## Calculated outward shift of the neighbours, gap between filled and empty levels and maximum shift of a host atom of point defects in crystals that contain tungsten

The following table gathers 9 point defects in crystals that contain tungsten, together with their outward shift of the neighbours, gap between filled and empty levels and maximum shift of a host atom as calculated at the rVV10 level in the unnamed plane-wave code.

```json
[
  {"crystal": "WMo2Te4Se2", "crystal structure": "P-6m2", "defect": "Mo vacancy, cell of 35 atoms", "mean outward shift of neighbours (Å)": -0.08, "gap between filled and empty levels (eV)": 0.000, "max. shift of a host atom (Å)": 0.2},
  {"crystal": "W2Mo2TeSe7", "crystal structure": "Cm", "defect": "Mo-on-Se antisite (site 1 of 7), cell of 24 atoms", "mean outward shift of neighbours (Å)": -0.07, "gap between filled and empty levels (eV)": 0.000, "max. shift of a host atom (Å)": 0.2},
  {"crystal": "WMoO6", "crystal structure": "Pm", "defect": "O vacancy (site 1 of 6), cell of 31 atoms", "mean outward shift of neighbours (Å)": 0.44, "gap between filled and empty levels (eV)": 0.000, "max. shift of a host atom (Å)": 0.5},
  {"crystal": "WTeSe", "crystal structure": "Cm", "defect": "W vacancy (next to 2 Se and 4 Te), cell of 23 atoms", "mean outward shift of neighbours (Å)": 0.03, "gap between filled and empty levels (eV)": 0.000, "max. shift of a host atom (Å)": 0.4},
  {"crystal": "W3MoTe4Se4", "crystal structure": "Pm", "defect": "W-on-Te antisite (site 4 of 4), cell of 24 atoms", "mean outward shift of neighbours (Å)": -0.03, "gap between filled and empty levels (eV)": 0.027, "max. shift of a host atom (Å)": 0.4},
  {"crystal": "WMoTe4", "crystal structure": "C2/m", "defect": "Te vacancy (site 3 of 4), cell of 23 atoms", "mean outward shift of neighbours (Å)": -0.16, "gap between filled and empty levels (eV)": 0.347, "max. shift of a host atom (Å)": 0.2},
  {"crystal": "WMo3Te7Se", "crystal structure": "P3m1", "defect": "W-on-Mo antisite (site 3 of 3), cell of 36 atoms", "mean outward shift of neighbours (Å)": 0.00, "gap between filled and empty levels (eV)": 0.386, "max. shift of a host atom (Å)": 0.0},
  {"crystal": "W4Te7Se", "crystal structure": "Pm", "defect": "Se-on-Te antisite (site 2 of 7), cell of 24 atoms", "mean outward shift of neighbours (Å)": -0.04, "gap between filled and empty levels (eV)": 0.689, "max. shift of a host atom (Å)": 0.0},
  {"crystal": "WMo3S8", "crystal structure": "P-6m2", "defect": "W-on-Mo antisite (site 1 of 2), cell of 48 atoms", "mean outward shift of neighbours (Å)": 0.00, "gap between filled and empty levels (eV)": 0.816, "max. shift of a host atom (Å)": 0.0}
]
```

As a rule, though not without exceptions, the crystals whose maximum shift of a host atom is larger are those whose gap between filled and empty levels is smaller. You can see an exception in the W-on-Te antisite in W3MoTe4Se4 and the Mo vacancy in WMo2Te4Se2: the W-on-Te antisite in W3MoTe4Se4 has the larger maximum shift of a host atom of the two, 0.4 Å compared with 0.2 Å, and still its gap between filled and empty levels (0.027 eV) is larger than that of the Mo vacancy in WMo2Te4Se2 (0.000 eV).